Using Quantum ESPRESSO with PBE, we calculated the band gap and volume per atom of 10 crystals of space group Pm. Here are the numbers. The mean atomic mass needs no calculation of this kind, since the formula fixes it.

\begin{tabular}{lrrr}
\hline
crystal & band gap (eV) & mean atomic mass (u) & volume per atom (Å³) \\
\hline
HfTi3Si4 & 0.000 & 54.3 & 15.528 \\
Al2AsP & 1.334 & 40.0 & 22.162 \\
CsBaSb4 & 0.000 & 126.2 & 41.094 \\
Hf2Ti2CN & 0.000 & 79.8 & 14.429 \\
ScAl7N8 & 3.836 & 21.6 & 11.085 \\
Ti3VSi3Ge & 0.000 & 43.9 & 14.827 \\
ScGaSb2Te5Se & 0.454 & 107.5 & 34.303 \\
GaIn5P6 & 0.471 & 69.1 & 25.405 \\
KAgH2O2 & 1.080 & 30.2 & 14.377 \\
TiPt2IrSi4 & 0.000 & 92.8 & 15.285 \\
\hline
\end{tabular}

The 4 crystals that contain titanium have a mean band gap of 0.000 eV, compared with 1.196 eV for the others. There is a tendency for a higher mean atomic mass to come with a smaller band gap, with some exceptions. One exception is ScGaSb2Te5Se compared with HfTi3Si4: ScGaSb2Te5Se has the higher mean atomic mass of the two (107.5 u against 54.3 u), yet its band gap is larger (0.454 eV against 0.000 eV).

The densities may be slightly low, since PBE usually gives volumes slightly larger than measured.